## Table of mean nearest-neighbour distance, work function, surface energy and density of states near the Fermi level: films with (110) faces that contain oxygen

This table holds the mean nearest-neighbour distance, work function, surface energy and density of states near the Fermi level of 8 films with (110) faces that contain oxygen, calculated with r2SCAN in the unnamed code.

```
crystal,crystal structure,film,mean nearest-neighbour distance (Å),work function (eV),surface energy (J/m²),DOS within 0.2 eV of the Fermi level (states/eV per atom)
Ti4CO(110),I4_1md,4.9 Å,2.0274,3.3,2.709,1.1
RuO2(110),Pa-3,3.4 Å,1.8712,5.3,1.629,0.8
IrO2(110),rutile,16.0 Å,1.9526,6.0,1.789,0.5
NbO(110),Pm-3m,13.8 Å,2.0779,3.2,2.399,0.5
ZrTi2N2O(110),I4mm,8.7 Å,2.0998,2.2,1.252,0.5
WO2(110),P4_2/mnm,7.0 Å,1.9407,5.5,1.678,0.4
VO2(110),rutile,9.6 Å,1.8470,5.7,0.561,0.4
Ba2FeBiO6(110),Fm-3m,11.7 Å,2.0614,4.8,0.805,0.0
```

Of all entries, Ti4CO(110) comes out with the highest density of states near the Fermi level (1.1 states/eV per atom). The lowest density of states near the Fermi level is that of Ba2FeBiO6(110), at 0.0 states/eV per atom. On the whole, the surface energy is higher where the density of states near the Fermi level is higher.

I note RuO2(110) against IrO2(110) as an exception: the density of states near the Fermi level is 0.8 states/eV per atom vs. 0.5 states/eV per atom, so the density of states near the Fermi level of RuO2(110) is higher, while its surface energy, 1.629 J/m², is lower than the 1.789 J/m² I get for IrO2(110). ZrTi2N2O(110) and WO2(110) also go against the trend: ZrTi2N2O(110) has the higher density of states near the Fermi level (0.5 states/eV per atom against 0.4 states/eV per atom), yet its surface energy is lower, 1.252 J/m² against 1.678 J/m² for WO2(110).